## Single layers: ionisation energy and minimum direct gap

Here we compare 10 single layers by their ionisation energy and minimum direct gap. Every value comes from an LDA calculation in SIESTA 5.4.2. All calculations start from crystal structures that PBEsol has already relaxed.

```
crystal      ionisation energy (eV)  minimum direct gap (eV)
WMoSe2S2                        5.9                     1.76
GaTe                            5.1                     1.54
Pt3SnSe8                        5.8                     1.21
Sb2S3                           5.5                     1.21
Hf2Sn2Se5S3                     6.3                     1.17
Bi2Sb2Te5S                      5.2                     0.99
Sb2Se3                          5.4                     0.87
Sb2Te3                          5.0                     0.84
ScBiTe3                         4.7                     0.58
Sb2As2Te5S                      4.7                     0.54
```

Crystals with a higher ionisation energy mostly have a larger minimum direct gap as well. The trend does not hold for Hf2Sn2Se5S3 and GaTe. The ionisation energy of Hf2Sn2Se5S3 (6.3 eV) exceeds that of GaTe (5.1 eV), while the minimum direct gap of Hf2Sn2Se5S3 (1.17 eV) is smaller than the 1.54 eV of GaTe.